**Calculated Poisson's ratio, volume per atom and transverse speed of sound, crystals that contain ruthenium**

Below are 12 crystals that contain ruthenium with their Poisson's ratio, volume per atom and transverse speed of sound. All values are calculated: PET-OMat-S, run in UPET.

```json
[
  {"crystal": "NiIr2RuSi8 (Cmmm)", "Poisson's ratio": 0.378, "volume per atom (Å³)": 15.005, "transverse speed of sound (km/s)": 2.49},
  {"crystal": "NiAg2Ru (P4/mmm)", "Poisson's ratio": 0.363, "volume per atom (Å³)": 14.962, "transverse speed of sound (km/s)": 1.96},
  {"crystal": "ZrRuSi2 (Pmn2_1)", "Poisson's ratio": 0.347, "volume per atom (Å³)": 15.330, "transverse speed of sound (km/s)": 2.94},
  {"crystal": "TaNb4Ru5 (P2/m)", "Poisson's ratio": 0.344, "volume per atom (Å³)": 16.101, "transverse speed of sound (km/s)": 2.70},
  {"crystal": "PdRuSi2 (P2_1)", "Poisson's ratio": 0.332, "volume per atom (Å³)": 13.491, "transverse speed of sound (km/s)": 3.03},
  {"crystal": "Ru3WGe4 (R3)", "Poisson's ratio": 0.326, "volume per atom (Å³)": 15.013, "transverse speed of sound (km/s)": 2.54},
  {"crystal": "Ti2NbRu3 (P4/mmm)", "Poisson's ratio": 0.314, "volume per atom (Å³)": 15.085, "transverse speed of sound (km/s)": 3.17},
  {"crystal": "NiPtRu2 (C2/m)", "Poisson's ratio": 0.298, "volume per atom (Å³)": 13.560, "transverse speed of sound (km/s)": 2.96},
  {"crystal": "Co2NiRu (P3m1)", "Poisson's ratio": 0.290, "volume per atom (Å³)": 11.746, "transverse speed of sound (km/s)": 3.19},
  {"crystal": "Co6PdRu (Pmm2)", "Poisson's ratio": 0.281, "volume per atom (Å³)": 11.945, "transverse speed of sound (km/s)": 3.12},
  {"crystal": "Co7Ru (Cmm2)", "Poisson's ratio": 0.237, "volume per atom (Å³)": 11.145, "transverse speed of sound (km/s)": 3.21},
  {"crystal": "CoIrRu (I4mm)", "Poisson's ratio": 0.220, "volume per atom (Å³)": 13.053, "transverse speed of sound (km/s)": 3.38}
]
```

The Poisson's ratio and the volume per atom tend to rise together in this table. One exception: NiIr2RuSi8 has a higher Poisson's ratio than TaNb4Ru5, 0.378 against 0.344, but its volume per atom is smaller, 15.005 Å³ against 16.101 Å³.

NiAg2Ru and Ti2NbRu3 break the tendency too. NiAg2Ru has the higher Poisson's ratio (0.363 against 0.314), yet its volume per atom is smaller (14.962 Å³ against 15.085 Å³). Crystals that contain cobalt (4 of them) show a mean volume per atom of 11.972 Å³. The others show 14.818 Å³. TaNb4Ru5 has the largest volume per atom in the table, 16.101 Å³. Co7Ru has the smallest, 11.145 Å³.